# Computed mean nearest-neighbour distance and Fermi velocity of crystals that contain tantalum

The following mean nearest-neighbour distance and Fermi velocity values were obtained from VASP calculations with PBE. The set comprised 8 crystals that contain tantalum.

| crystal | mean nearest-neighbour distance (Å) | mean Fermi velocity (×10⁵ m/s) |
|---|---|---|
| Ta2Si (antifluorite) | 2.62 | 5.525 |
| TaNbSi2 (P4/mmm) | 2.57 | 5.606 |
| TaAl (Cmmm) | 2.83 | 5.649 |
| TaNb (R-3m) | 2.92 | 4.668 |
| TaWSi2 (R-3m) | 2.53 | 4.541 |
| TiTaGe2 (Pmm2) | 2.74 | 5.828 |
| TaC (NiAs type) | 2.28 | 4.705 |
| TaWSb2 (P-6m2) | 2.77 | 3.510 |

The Fermi velocity did not follow the mean nearest-neighbour distance in any evident way. The mean nearest-neighbour distance was largest for TaNb (2.92 Å) and smallest for TaC (2.28 Å).